The table below gives the elastic constant C11 and density of 16 crystals of space group P4/mmm, calculated with MACE-MPA-0 in MACE.

| crystal | C11 (GPa) | density (g/cm³) |
|---|---|---|
| Pt2SeO | 160.22 | 12.99 |
| TaCo2Ru | 374.79 | 12.68 |
| Fe6AuPt | 194.47 | 11.34 |
| HfTaSiC | 351.93 | 11.20 |
| Ti2TaNbRu4 | 346.57 | 10.54 |
| MnCoPd6 | 197.61 | 10.39 |
| NbCo2Rh | 373.83 | 9.90 |
| TiRu2Ge | 399.02 | 9.49 |
| Fe6CoPd5 | 221.20 | 9.40 |
| Mn6ZnHgCN | 221.34 | 8.51 |
| Cr5Mo3 | 490.11 | 8.51 |
| CoNiSn4 | 124.14 | 8.11 |
| Sr2ZrOsO6 | 253.11 | 6.67 |
| Cs2LaTa2O8 | 167.55 | 6.35 |
| Li2BiSbS4 | 126.96 | 4.67 |
| CaRhSO2 | 226.91 | 4.37 |

- There is no clear connection between the density and the elastic constant C11 of these crystals.
- The density is highest for Pt2SeO and lowest for CaRhSO2, with values of 12.99 g/cm³ and 4.37 g/cm³.
- Taking only the 3 crystals that contain ruthenium, the density averages 10.90 g/cm³. The remaining crystals average 8.65 g/cm³.